## On the volume per atom and density of crystals of space group C2 that contain selenium

This table collects calculated values of volume per atom and density for 16 crystals of space group C2 that contain selenium. The calculations used SevenNet-0 as implemented in SevenNet. The mean atomic mass is not a result of the calculations. It follows directly from the formula.

```
crystal         mean atomic mass (u)  volume per atom (Å³)  density (g/cm³)
Hg5Te3Se2                     154.37                 34.55             7.42
ZnCd6Hg3Te8Se2                126.02                 34.49             6.07
TiHg4GeSe8                    111.04                 28.88             6.38
GaIn3Te2Se2                   103.42                 30.60             5.61
Ga2CuAgTe2Se2                  90.50                 27.00             5.57
In2Ag2Se3S                     89.29                 28.10             5.28
MgGa2Te2Se2                    82.41                 29.26             4.68
AlGa2Ag3Se6                    80.32                 25.65             5.20
CoCu2SnSe4                     77.58                 23.12             5.57
In2Ag2SeS3                     77.57                 26.23             4.91
Al2GaAg3Se6                    76.76                 25.52             4.99
K6TaNbSe16                     73.83                 31.92             3.84
Ge2Se3S                        69.04                 28.39             4.04
Li2Ga2TeSe3                    64.73                 25.65             4.19
Li2Ga2Se3S                     52.79                 23.26             3.77
Li2Ga2SeS3                     41.06                 21.36             3.19
```

The volume per atom is largest for Hg5Te3Se2 (34.55 Å³). It is smallest for Li2Ga2SeS3 (21.36 Å³). On the whole, the crystals with the larger volume per atom are also those with the higher mean atomic mass.

K6TaNbSe16 and Ga2CuAgTe2Se2 form an exception. The volume per atom of K6TaNbSe16 (31.92 Å³) is larger than that of Ga2CuAgTe2Se2 (27.00 Å³). Even so, the mean atomic mass of K6TaNbSe16 (73.83 u) is lower than that of Ga2CuAgTe2Se2 (90.50 u). Of the crystals in the table, 3 contain mercury. Their volume per atom averages 32.64 Å³, against 26.62 Å³ for the others.

Whether each of these crystals can actually be made is not settled by such calculations. Some are known only on paper.